### Calculated maximum atomic spin moment, maximum shift of a host atom and outward shift of the neighbours of point defects in crystals that contain oxygen

The table below lists 11 point defects in crystals that contain oxygen with their maximum atomic spin moment, maximum shift of a host atom and outward shift of the neighbours. All values were calculated with r2SCAN in the unnamed plane-wave code.

```json
[
  {"crystal": "Ba2LaTaO6", "crystal structure": "Pmm2", "defect": "La-on-Ba antisite, cell of 30 atoms", "max. spin moment of an atom (μB)": 0.1, "max. shift of a host atom (Å)": 0.7, "mean outward shift of neighbours (Å)": -0.155},
  {"crystal": "InCuO2", "crystal structure": "P6_3/mmc", "defect": "Cu vacancy, cell of 31 atoms", "max. spin moment of an atom (μB)": 0.1, "max. shift of a host atom (Å)": 0.1, "mean outward shift of neighbours (Å)": 0.075},
  {"crystal": "SiGe3O8", "crystal structure": "C2/m", "defect": "Ge vacancy (site 1 of 2), cell of 47 atoms", "max. spin moment of an atom (μB)": 0.6, "max. shift of a host atom (Å)": 0.3, "mean outward shift of neighbours (Å)": 0.075},
  {"crystal": "ScGaCu2O4", "crystal structure": "P-3m1", "defect": "Cu vacancy, cell of 31 atoms", "max. spin moment of an atom (μB)": 0.1, "max. shift of a host atom (Å)": 0.1, "mean outward shift of neighbours (Å)": 0.080},
  {"crystal": "ZnGeO3", "crystal structure": "R-3", "defect": "Zn-on-Ge antisite, cell of 40 atoms", "max. spin moment of an atom (μB)": 0.2, "max. shift of a host atom (Å)": 0.1, "mean outward shift of neighbours (Å)": 0.094},
  {"crystal": "Ba3Zr2O7", "crystal structure": "I4/mmm", "defect": "Zr vacancy, cell of 23 atoms", "max. spin moment of an atom (μB)": 0.9, "max. shift of a host atom (Å)": 0.3, "mean outward shift of neighbours (Å)": 0.109},
  {"crystal": "YNbO4", "crystal structure": "P2/c", "defect": "Y vacancy, cell of 23 atoms", "max. spin moment of an atom (μB)": 0.5, "max. shift of a host atom (Å)": 0.3, "mean outward shift of neighbours (Å)": 0.165},
  {"crystal": "Si3SnO8", "crystal structure": "Immm", "defect": "Si vacancy (site 1 of 2), cell of 47 atoms", "max. spin moment of an atom (μB)": 0.4, "max. shift of a host atom (Å)": 0.3, "mean outward shift of neighbours (Å)": 0.232},
  {"crystal": "LuGaIn2O6", "crystal structure": "R3", "defect": "Ga vacancy, cell of 39 atoms", "max. spin moment of an atom (μB)": 0.6, "max. shift of a host atom (Å)": 0.3, "mean outward shift of neighbours (Å)": 0.240},
  {"crystal": "HfTi2VO8", "crystal structure": "Pm", "defect": "O vacancy (site 4 of 8), cell of 23 atoms", "max. spin moment of an atom (μB)": 1.3, "max. shift of a host atom (Å)": 0.3, "mean outward shift of neighbours (Å)": 0.244},
  {"crystal": "SnSiO4", "crystal structure": "C222_1", "defect": "Sn vacancy, cell of 23 atoms", "max. spin moment of an atom (μB)": 0.7, "max. shift of a host atom (Å)": 0.9, "mean outward shift of neighbours (Å)": 0.475}
]
```

On the whole, a larger maximum atomic spin moment goes with a larger outward shift of the neighbours in this table. Expect some exceptions. An example that breaks the pattern: the Ge vacancy in SiGe3O8 (maximum atomic spin moment 0.6 μB, outward shift of the neighbours 0.075 Å) and the Zn-on-Ge antisite in ZnGeO3 (maximum atomic spin moment 0.2 μB, outward shift of the neighbours 0.094 Å). Although the maximum atomic spin moment of the Ge vacancy in SiGe3O8 is larger, its outward shift of the neighbours is smaller.